Results for films with (11-20) faces: electron affinity, band gap and ionisation energy

This section turns to 11 films with (11-20) faces, whose electron affinity, band gap and ionisation energy were computed with WC as implemented in GPAW 26.7.0 and are listed in the table that follows. Structural relaxation had been performed earlier with r2SCAN, and the resulting crystal structures were used as they were.

```
crystal           crystal structure   film  electron affinity (eV)  band gap (eV)  ionisation energy (eV)
Ga2PN(11-20)                   P3m1  3.5 Å                     3.2          2.307                   5.498
ZnCdTeSe(11-20)                 R3m  4.3 Å                     3.5          2.078                   5.599
Cd2PCl(11-20)                   R3m  4.3 Å                     3.7          1.990                   5.650
YTlS2(11-20)                   R-3m  7.9 Å                     3.0          1.840                   4.802
HgZnTe2(11-20)                  R3m  4.4 Å                     3.5          1.753                   5.207
MgHgTeSe(11-20)                 R3m  8.9 Å                     4.0          1.469                   5.513
CdSiTeC(11-20)                  R3m  5.8 Å                     4.5          0.721                   5.188
Sn3Te2Se(11-20)               P-3m1  8.7 Å                     3.8          0.684                   4.488
InAlSb2(11-20)                 P3m1  6.7 Å                     4.4          0.571                   5.018
Ba2TlPCl2(11-20)              P-6m2  8.9 Å                     2.4          0.491                   2.888
MgPbSe2(11-20)                 R-3m  6.1 Å                     4.3          0.181                   4.441
```

As a rough tendency, rather than a strict rule, the ionisation energy is higher for those crystals whose band gap is larger. Ga2PN(11-20) runs against this tendency: its band gap of 2.307 eV is larger than that of Cd2PCl(11-20) (1.990 eV), yet its ionisation energy, 5.498 eV, is lower than the 5.650 eV found for Cd2PCl(11-20). Within this set, Ga2PN(11-20) has the largest band gap, at 2.307 eV, whereas MgPbSe2(11-20) has the smallest band gap, at 0.181 eV.